### On the band gap and effective hole mass of crystals that contain aluminium

This table collects calculated values of band gap and effective hole mass for 14 crystals that contain aluminium. The calculations used optB88-vdW as implemented in CP2K. The structures used here come from an earlier relaxation with PBE. Unlike the other columns, the mean atomic mass requires no calculation beyond the formula.

| crystal | structure | band gap (eV) | mean atomic mass (u) | hole mass (mₑ) |
|---|---|---|---|---|
| Al2GaInO6 | R3 | 2.882 | 33.45 | 1.81 |
| AlGaPN | I2_12_12_1 | 1.764 | 35.42 | 1.62 |
| Al5AgS8 | F-43m | 1.312 | 35.66 | 1.07 |
| AlGaB2N4 | P3m1 | 3.665 | 21.79 | 0.81 |
| Al2Ga2PN3 | Fmm2 | 1.156 | 33.30 | 0.68 |
| LuAlHgC2 | P-4m2 | 0.368 | 85.31 | 0.65 |
| LuAlCdC2 | P-4m2 | 0.825 | 67.68 | 0.64 |
| LuZnAlC2 | P-4m2 | 0.675 | 58.27 | 0.57 |
| Al4PN3 | Pm | 0.624 | 22.62 | 0.42 |
| Al4In3As2P5 | Cm | 1.073 | 54.08 | 0.39 |
| Al2Ga2P3N | Fmm2 | 1.179 | 37.54 | 0.35 |
| Sc5Al3N8 | P2/m | 0.565 | 26.11 | 0.33 |
| Al3InAs4 | R3m | 0.771 | 61.93 | 0.18 |
| Al3Ga3As5N | Pmm2 | 0.481 | 56.56 | 0.14 |

The band gap ranges from 0.368 eV for LuAlHgC2 to 3.665 eV for AlGaB2N4. On the whole, the crystals with the larger band gap are also those with the larger effective hole mass.

The tendency does not hold for Al2Ga2P3N and LuAlHgC2. Although the band gap is larger for Al2Ga2P3N, at 1.179 eV compared with 0.368 eV, its effective hole mass of 0.35 mₑ is smaller than the 0.65 mₑ of LuAlHgC2. Of the crystals in the table, 6 contain gallium. Their band gap averages 1.855 eV, against 0.777 eV for the others.